This table collects our PBEsol results for the mean nearest-neighbour distance and elastic constant C44 of 9 crystals of two elements. We run all calculations in VASP.

```
crystal,mean nearest-neighbour distance (Å),C44 (GPa)
PtIr3 (Cu3Au type),2.72,223
YPt3 (Cu3Au type),2.87,106
Y2O3 (R-3c),2.22,66
AgPt (P4/mmm),2.77,61
ThPt3 (Cu3Au type),2.96,53
ScCu (CsCl type),2.78,52
TiAg3 (Cu3Au type),2.89,46
GeSn (wurtzite),2.64,26
AuBr (rock salt),2.82,3
```

- AuBr gives the lowest elastic constant C44 we find in this table, 3 GPa, while PtIr3 gives the highest elastic constant C44, 223 GPa.
- The elastic constant C44 does not follow the mean nearest-neighbour distance in any clear way in this set.
- Among the crystals that contain platinum, 4 in all, the mean elastic constant C44 is 111 GPa. For the rest it is 39 GPa.